# Results for crystals that contain tellurium, density, mean nearest-neighbour distance, band gap and formation energy

The table below lists density, mean nearest-neighbour distance, band gap and formation energy for 11 crystals that contain tellurium, all calculated with r2SCAN in VASP.

\begin{tabular}{lrrrr}
\hline
crystal & density (g/cm³) & mean nearest-neighbour distance (Å) & band gap (eV) & formation energy (eV/atom) \\
\hline
Zn3TeSe2 (P-3m1) & 6.55 & 2.69 & 0.00 & -0.411 \\
Ge4Sn3Te7 (C2/m) & 6.30 & 3.01 & 0.00 & -0.102 \\
Sb3As5Te6 (Pm) & 6.08 & 2.75 & 0.00 & 0.003 \\
Al2TeC (P-4m2) & 4.28 & 2.19 & 0.00 & -0.154 \\
In3Tl5Te4 (P3m1) & 7.50 & 3.15 & 0.00 & -0.317 \\
ZnPb2Te2Se (I4/mmm) & 7.21 & 2.69 & 0.19 & -0.401 \\
Cu2HgSiTe3S (Cm) & 6.22 & 2.42 & 0.25 & -0.217 \\
Ga6Cu2AsP3Te4 (Fmm2) & 5.31 & 2.45 & 0.53 & -0.391 \\
MgCd2TeS2 (Cc) & 4.45 & 2.55 & 1.79 & -0.946 \\
Sr4Te3S (Pm-3m) & 4.48 & 3.29 & 2.27 & -2.076 \\
LaCrTeO6 (P-31c) & 5.72 & 1.99 & 2.54 & -2.401 \\
\hline
\end{tabular}

In general, a higher formation energy goes with a smaller band gap in this table. Compare Cu2HgSiTe3S with Zn3TeSe2: Cu2HgSiTe3S has the higher formation energy, −0.217 eV/atom against −0.411 eV/atom, while its band gap of 0.25 eV is larger than the 0.00 eV of Zn3TeSe2. For LaCrTeO6 the formation energy is −2.401 eV/atom, the lowest in the set, whereas Sb3As5Te6 reaches 0.003 eV/atom, the highest.